Crystals of space group R3 that contain silicon: elastic constant C33, minimum optical phonon frequency, elastic constant C13 and mean nearest-neighbour distance

Here we turn to 8 crystals of space group R3 that contain silicon, whose elastic constant C33, minimum optical phonon frequency, elastic constant C13 and mean nearest-neighbour distance were calculated with MACE-MPA-0. All calculations were made in MACE, and the table below sets out the results.

| crystal | C33 (GPa) | min. optical phonon at Γ (cm⁻¹) | C13 (GPa) | mean nearest-neighbour distance (Å) |
|---|---|---|---|---|
| Ru4Si3Ge | 341.5 | 119 | 73.43 | 2.42 |
| Ru4Si3Sn | 264.9 | 118 | 84.89 | 2.45 |
| Co3WSi3Ge | 362.9 | 114 | 141.76 | 2.36 |
| Ru4Si3Pb | 195.3 | 108 | 92.49 | 2.46 |
| MnCo3Si3Pb | 172.3 | 103 | 68.60 | 2.36 |
| InCuSi2O6 | 220.3 | 100 | 83.27 | 1.85 |
| Ni4PtSi3 | 235.2 | 58 | 111.21 | 2.31 |
| Ni3Si4Ge | 168.6 | 10 | 121.45 | 2.45 |

A higher elastic constant C33 mostly goes together with a higher minimum optical phonon frequency in this table, although some crystals depart from this. The tendency does not hold for Ni4PtSi3 and Ru4Si3Pb. Here the crystal with the higher elastic constant C33, Ni4PtSi3 (235.2 GPa against 195.3 GPa), has the lower minimum optical phonon frequency: 58 cm⁻¹ against 108 cm⁻¹. Along the series Ru4Si3Ge 341.5 GPa, Ru4Si3Sn 264.9 GPa, Ru4Si3Pb 195.3 GPa, in which a single element moves down its group, the elastic constant C33 goes down with every step. Of all the crystals in the table, Co3WSi3Ge has the highest elastic constant C33, 362.9 GPa, and Ni3Si4Ge the lowest, 168.6 GPa.

It should be kept in mind that such calculations say nothing about whether each of these crystals can actually be made. Some of them exist only on paper.